We calculated the Fermi velocity and density of 9 crystals of space group I4/mmm with r2SCAN, using VASP 6.6.1. The table shows the results.

| crystal | mean Fermi velocity (×10⁵ m/s) | density (g/cm³) |
|---|---|---|
| KO2 | 1.2 | 2.413 |
| ThMn2 | 3.0 | 8.557 |
| Hf2Cd | 3.6 | 12.071 |
| Fe2Ni | 4.2 | 8.261 |
| BaN2 | 5.3 | 4.973 |
| Al2Ir | 5.7 | 9.634 |
| Pd2Si | 7.7 | 8.683 |
| NaIn2 | 9.4 | 5.375 |
| Al3Cu | 12.4 | 4.083 |

The density ranges from 2.413 g/cm³ for KO2 to 12.071 g/cm³ for Hf2Cd. No clear connection between the Fermi velocity and the density can be seen in this table.